# Mean nearest-neighbour distance and density of states near the Fermi level of crystals of three elements

This memo reports mean nearest-neighbour distance and density of states near the Fermi level for 9 crystals of three elements. All values come from optB88-vdW calculations in VASP.

| crystal | mean nearest-neighbour distance (Å) | DOS within 0.2 eV of the Fermi level (states/eV per atom) |
|---|---|---|
| MgCo3O4 (P4/mmm) | 2.08 | 1.5 |
| Y6Al2N (Fm-3m) | 2.58 | 0.7 |
| NbV2C (Cmcm) | 2.26 | 0.5 |
| YRu2Si2 (I4/mmm) | 2.54 | 0.5 |
| AgSe2N (Imm2) | 1.91 | 0.5 |
| Ga2TeS (P4/mmm) | 2.82 | 0.4 |
| Ta4NbC5 (I4/mmm) | 2.23 | 0.3 |
| Hf2CN (Pmmn) | 2.27 | 0.2 |
| CdPbH4 (P4/mmm) | 2.28 | 0.1 |

The table shows no clear relation between the density of states near the Fermi level and the mean nearest-neighbour distance.